## Distance to the site's neighbours and change in volume per atom of point defects in crystals that contain molybdenum

For each of 8 point defects in crystals that contain molybdenum, the table shows the distance to the site's neighbours and change in volume per atom. These figures were computed with PET-OMAD-S, using UPET 0.3.1.

```json
[
  {"crystal": "WMoO6", "crystal structure": "P4cc", "defect": "Nb-doped, cell of 32 atoms", "mean distance to neighbours (Å)": 1.92, "change in volume (%)": 1.565},
  {"crystal": "MoSiC2", "crystal structure": "P3m1", "defect": "12.5% Ga", "mean distance to neighbours (Å)": 2.02, "change in volume (%)": 1.249},
  {"crystal": "HfNb3Mo2N6", "crystal structure": "P3m1", "defect": "4.17% O", "mean distance to neighbours (Å)": 2.24, "change in volume (%)": 0.305},
  {"crystal": "Ta3MoS6", "crystal structure": "R3", "defect": "16.7% W", "mean distance to neighbours (Å)": 2.43, "change in volume (%)": -0.771},
  {"crystal": "Mo3PC2", "crystal structure": "R32", "defect": "Se-doped, cell of 24 atoms", "mean distance to neighbours (Å)": 2.44, "change in volume (%)": 3.962},
  {"crystal": "MoSi", "crystal structure": "P2_13", "defect": "12.5% Ga", "mean distance to neighbours (Å)": 2.80, "change in volume (%)": 0.933},
  {"crystal": "Ta2Mo2CN3", "crystal structure": "P3m1", "defect": "25% Bi", "mean distance to neighbours (Å)": 2.80, "change in volume (%)": 11.349},
  {"crystal": "Mo3Si", "crystal structure": "Pm-3n", "defect": "16.7% W", "mean distance to neighbours (Å)": 2.83, "change in volume (%)": 0.423}
]
```

The distance to the site's neighbours does not follow the change in volume per atom in any consistent way here.